**Table of volume per atom, maximum zone-centre phonon frequency without LO shift, band gap and density for crystals that contain magnesium**

Calculations with r2SCAN+D3(BJ) in the unnamed plane-wave code were carried out for 8 crystals that contain magnesium, and the resulting volume per atom, maximum zone-centre phonon frequency without LO shift, band gap and density are collected below.

```
crystal                volume per atom (Å³)  max. phonon at Γ, no LO shift (cm⁻¹)  band gap (eV)  density (g/cm³)
MgGeN2 (P3m1)                        11.786                                   846          0.706            4.401
Mg2SiGeN4 (I-4)                      11.002                                   836          4.087            3.874
MgSb2O6 (C2/m)                       12.171                                   822          2.139            5.515
La2MgTiO6 (R-3)                      12.010                                   740          3.714            6.166
Mg2HfSiO6 (R3)                        9.826                                   734          5.700            5.935
LiMgBi (half-Heusler)                22.251                                   384          0.000            5.976
Mg3As2 (Pn-3m)                       22.968                                   374          1.278            3.221
MgCdCl4 (C2/m)                       23.508                                   301          4.654            3.279
```

The highest maximum zone-centre phonon frequency without LO shift in the table is found for MgGeN2 (846 cm⁻¹), the lowest for MgCdCl4 (301 cm⁻¹). Crystals with a higher maximum zone-centre phonon frequency without LO shift tend to have a smaller volume per atom, though not without exceptions.

The tendency does not hold for MgGeN2 compared with Mg2HfSiO6. With maximum zone-centre phonon frequency without LO shift values of 846 cm⁻¹ and 734 cm⁻¹, their volumes per atom are 11.786 Å³ and 9.826 Å³, so the volume per atom of MgGeN2 is larger. Among the 3 crystals that contain oxygen, the maximum zone-centre phonon frequency without LO shift averages 765 cm⁻¹, against 548 cm⁻¹ among the others.